**Computed values of mean nearest-neighbour distance and density for crystals of two elements**

The table below lists the mean nearest-neighbour distance and density of 10 crystals of two elements, all of which were calculated with PBE+D3(BJ) in VASP.

```json
[
  {"crystal": "SeO3 (C2/m)", "mean nearest-neighbour distance (Å)": 1.8413, "density (g/cm³)": 4.345},
  {"crystal": "CdCl2 (P-4m2)", "mean nearest-neighbour distance (Å)": 2.4957, "density (g/cm³)": 3.571},
  {"crystal": "NiI2 (R-3m)", "mean nearest-neighbour distance (Å)": 2.7111, "density (g/cm³)": 6.098},
  {"crystal": "CaC2 (I4/mmm)", "mean nearest-neighbour distance (Å)": 1.6902, "density (g/cm³)": 2.269},
  {"crystal": "PdP2 (I4/mmm)", "mean nearest-neighbour distance (Å)": 2.4820, "density (g/cm³)": 6.434},
  {"crystal": "BiCl4 (Cmmm)", "mean nearest-neighbour distance (Å)": 2.6203, "density (g/cm³)": 4.038},
  {"crystal": "AgI (CsCl type)", "mean nearest-neighbour distance (Å)": 3.2660, "density (g/cm³)": 7.268},
  {"crystal": "HfSe2 (fluorite)", "mean nearest-neighbour distance (Å)": 2.8081, "density (g/cm³)": 8.194},
  {"crystal": "VCl2 (C2/m)", "mean nearest-neighbour distance (Å)": 2.4472, "density (g/cm³)": 3.331},
  {"crystal": "ZrS2 (fluorite)", "mean nearest-neighbour distance (Å)": 2.6836, "density (g/cm³)": 4.335}
]
```

Crystals with a larger mean nearest-neighbour distance tend to have a higher density as well, although this is a general tendency and not a strict rule. Not all crystals fit this pattern, as the case of CdCl2 and SeO3 shows: the mean nearest-neighbour distance of CdCl2 is larger (2.4957 Å against 1.8413 Å), while its density is lower (3.571 g/cm³ against 4.345 g/cm³). At 3.2660 Å, the mean nearest-neighbour distance of AgI is the largest in the table, whereas CaC2 has the smallest mean nearest-neighbour distance, with 1.6902 Å. PdP2 and VCl2 have nearly the same mean nearest-neighbour distance (2.4820 Å and 2.4472 Å), but their density differs clearly, being 6.434 g/cm³ for PdP2 and 3.331 g/cm³ for VCl2.